Calculated mean nearest-neighbour distance, ionisation energy, band gap and surface energy of films that contain arsenic

Calculations with PBEsol in VASP gave the mean nearest-neighbour distance, ionisation energy, band gap and surface energy of 17 films that contain arsenic, which the table reports.

```
crystal            crystal structure    film  mean nearest-neighbour distance (Å)  ionisation energy (eV)  band gap (eV)  surface energy (J/m²)
KSn2AsBr2(11-20)               P-6m2   8.3 Å                               2.9174                   4.038            0.5                    0.3
InAs(110)                zinc blende   8.8 Å                               2.6205                   4.921            0.8                    0.5
In3SbAsP(100)                   Imm2  10.9 Å                               2.6178                   4.659            0.5                    0.5
AlIn5As6(010)                     Cm   6.4 Å                               2.5700                   5.034            0.5                    0.6
GaIn2As3(010)                   Imm2  12.6 Å                               2.5222                   4.775            0.5                    0.6
GaIn4As4P(100)                 I-4m2   4.2 Å                               2.5132                   5.107            1.2                    0.5
GaIn4As2P3(11-20)                R3m   8.3 Å                               2.5007                   5.117            1.2                    0.6
Ga3SbAs2(010)                   Imm2  18.6 Å                               2.4820                   4.542            0.5                    0.7
Al2GaAs3(010)                   Imm2  18.1 Å                               2.4489                   5.173            0.9                    0.8
AlIn2AsP2(010)                    Cm   8.2 Å                               2.4269                   5.287            1.2                    0.7
GaTlAsP(11-20)                   R3m   4.1 Å                               2.3976                   5.186            1.2                    0.4
Al2AsP(11-20)                    R3m   7.9 Å                               2.3645                   5.570            1.2                    0.9
AlGa4AsP4(100)                  Imm2   7.8 Å                               2.3428                   5.314            1.1                    0.8
AlGa4As3P2(11-20)                R3m   3.9 Å                               2.3386                   5.444            1.7                    0.6
AlGa2As2P(010)                    Cm   4.0 Å                               2.3373                   5.480            1.7                    0.6
Cu2AsBr(11-20)                  P3m1   5.3 Å                               2.3270                   4.814            0.3                    0.1
Al2BAsP2(100)                   Imm2   7.3 Å                               2.1025                   5.587            0.9                    0.9
```

- Of all entries, Al2BAsP2(100) has the highest ionisation energy (5.587 eV) and KSn2AsBr2(11-20) the lowest ionisation energy (4.038 eV).
- The ionisation energy and the band gap tend to rise together: where the ionisation energy is higher, the band gap is mostly larger as well.
- The tendency does not hold for Al2BAsP2(100) compared with GaIn4As4P(100). Although the ionisation energy of Al2BAsP2(100) is higher, at 5.587 eV against 5.107 eV, its band gap of 0.9 eV is smaller than the 1.2 eV of GaIn4As4P(100).
- Averaged over the 8 crystals that contain aluminium, the ionisation energy is 5.361 eV. For the remaining crystals it is 4.795 eV.